# Calculated values of density of states near the Fermi level, mean nearest-neighbour distance and surface energy for films with (100) faces that contain bismuth

Calculations with PBEsol in the unnamed code were made for 10 films with (100) faces that contain bismuth, and the density of states near the Fermi level, mean nearest-neighbour distance and surface energy obtained from them are listed below.

```
crystal,crystal structure,film,DOS within 0.2 eV of the Fermi level (states/eV per atom),mean nearest-neighbour distance (Å),surface energy (J/m²)
InBiS2(100),P2_1/m,12.5 Å,0.121,2.59,0.25
AlGa4Bi5(100),Imm2,6.7 Å,0.161,2.74,0.43
InSnBi(100),I4mm,3.6 Å,0.558,3.10,0.45
In5Bi2P3(100),I-4m2,6.6 Å,0.171,2.62,0.48
NiBiP(100),Pca2_1,12.0 Å,0.392,2.36,0.48
InAu3BiSb(100),P2_1/m,14.8 Å,0.404,2.78,0.52
CaMnBi2(100),P4/nmm,4.5 Å,0.481,2.90,0.56
ThBiSe(100),P4/nmm,10.8 Å,0.538,3.00,0.63
Ni4BiAs3(100),Imm2,3.7 Å,0.511,2.31,0.70
ThBi2(100),P4/nmm,6.8 Å,0.890,3.20,1.04
```

- The highest density of states near the Fermi level in the table was that of ThBi2(100), 0.890 states/eV per atom, and the lowest was that of InBiS2(100), 0.121 states/eV per atom.
- Crystals with a higher density of states near the Fermi level tended to have a higher surface energy as well.
- This did not hold for InSnBi(100) and InAu3BiSb(100). The density of states near the Fermi level of InSnBi(100) was higher (0.558 states/eV per atom against 0.404 states/eV per atom), while its surface energy was lower (0.45 J/m² against 0.52 J/m²).